### Distance to the site's neighbours and maximum gap near the Fermi level for a set of point defects in crystals that contain molybdenum

In this example we computed the distance to the site's neighbours and maximum gap near the Fermi level of 13 point defects in crystals that contain molybdenum. Every calculation used r2SCAN and was run in the unnamed plane-wave code.

| crystal | crystal structure | defect | mean distance to neighbours (Å) | max. gap near the Fermi level (eV) |
|---|---|---|---|---|
| NiMoO4 | P2/c | Cu-doped, cell of 24 atoms | 2.0579 | 0.630 |
| Mg2Mo3O8 | P6_3mc | In-doped, cell of 26 atoms | 2.1271 | 0.416 |
| W3MoO12 | P4 | 4.17% N | 1.7875 | 0.593 |
| MoS2 | – | As-doped, sheet, cell of 36 atoms | 2.5554 | 1.605 |
| WMoTe4 | – | Sb-doped, sheet, cell of 36 atoms | 2.7708 | 1.083 |
| Sr2ZnMoO6 | I4/m | V-doped, cell of 40 atoms | 1.8810 | 2.115 |
| Nb2W2MoS10 | – | Sb-doped, sheet, cell of 30 atoms | 2.8489 | 1.262 |
| Mo3Se4 | R-3 | I-doped, cell of 28 atoms | 2.7958 | 1.338 |
| MoO3 | P2_1/c | Ir-doped, cell of 32 atoms | 1.8669 | 0.203 |
| CaMo2PbO8 | I-4 | 6.25% Cl | 2.4073 | 1.859 |
| MgMoO4 | C2/m | W-doped, cell of 24 atoms | 1.7775 | 4.156 |
| ZnMoO4 | – | B-doped, sheet, cell of 36 atoms | 1.7379 | 2.624 |
| MoBi6O12 | R-3 | 4.17% S | 2.6163 | 2.117 |

We also compared the distance to the site's neighbours with the maximum gap near the Fermi level, but in this table the two showed no clear relation. The distance to the site's neighbours was largest for Sb-doped Nb2W2MoS10 at 2.8489 Å and smallest for B-doped ZnMoO4 at 1.7379 Å. Among the crystals, 9 contain oxygen. Their mean distance to the site's neighbours was 2.0288 Å, while the others had a mean distance to the site's neighbours of 2.7427 Å.